## Formation energy and volume per atom for a set of crystals that contain iron

This table contains 10 crystals that contain iron. Their formation energy and volume per atom were computed with MACE-MPA-0 in MACE 0.3.16.

| crystal | structure | formation energy (eV/atom) | volume per atom (Å³) |
|---|---|---|---|
| CeFeSi | P4/nmm | -0.608 | 18.01 |
| FePt | WC type | -0.125 | 14.19 |
| ZnFe2Ni3 | P4/mmm | -0.100 | 11.64 |
| Ta4Fe4BiSb3 | P-43m | -0.057 | 17.30 |
| Fe6NiPt | P4/mmm | -0.022 | 12.46 |
| Fe2TeSe | P-6m2 | 0.021 | 17.40 |
| FeCo7 | P4/mmm | 0.027 | 11.07 |
| Fe4C | Pm-3m | 0.066 | 10.68 |
| Fe3Co2 | R-3m | 0.074 | 11.72 |
| In2Fe | Fmmm | 0.096 | 19.28 |

No clear relation between the volume per atom and the formation energy is apparent in this table. Among the crystals listed, In2Fe has the highest formation energy, at 0.096 eV/atom, and CeFeSi the lowest, at -0.608 eV/atom.